# Table of distance to the site's neighbours, maximum atomic spin moment and maximum gap near the Fermi level for point defects in crystals that contain tin

Listed below are 8 point defects in crystals that contain tin with their distance to the site's neighbours, maximum atomic spin moment and maximum gap near the Fermi level, all calculated with PBEsol using VASP 6.6.1.

| crystal | crystal structure | defect | mean distance to neighbours (Å) | max. spin moment of an atom (μB) | max. gap near the Fermi level (eV) |
|---|---|---|---|---|---|
| TiPtSn | half-Heusler | V-doped, cell of 24 atoms | 2.6561 | 1.295 | 0.458 |
| Sr2SnS4 | Ama2 | 6.25% Cl | 2.9056 | 0.254 | 1.065 |
| SnO2 | – | 7.14% P, sheet | 2.5267 | 0.295 | 1.639 |
| Si3Ge2SnN8 | C2 | In-doped, cell of 28 atoms | 2.0844 | 0.166 | 1.869 |
| Mg2SiSnO6 | R3 | Cu-doped, cell of 40 atoms | 2.1216 | 0.617 | 1.904 |
| TiCd2SnO6 | R3 | Ga-doped, cell of 40 atoms | 2.0197 | 0.071 | 2.216 |
| Si2GeSnO8 | P1 | Al-doped, cell of 24 atoms | 1.7450 | 0.221 | 3.002 |
| BaSnF6 | R-3 | Bi-doped, cell of 32 atoms | 2.1372 | 0.235 | 3.190 |

Of all entries, Sr2SnS4 with 6.25% Cl has the largest distance to the site's neighbours (2.9056 Å) and Al-doped Si2GeSnO8 the smallest distance to the site's neighbours (1.7450 Å). A larger distance to the site's neighbours mostly goes with a smaller maximum gap near the Fermi level in this table. Bi-doped BaSnF6 and In-doped Si3Ge2SnN8 are one exception to this tendency: Bi-doped BaSnF6 has the larger distance to the site's neighbours (2.1372 Å against 2.0844 Å), yet its maximum gap near the Fermi level is larger (3.190 eV against 1.869 eV).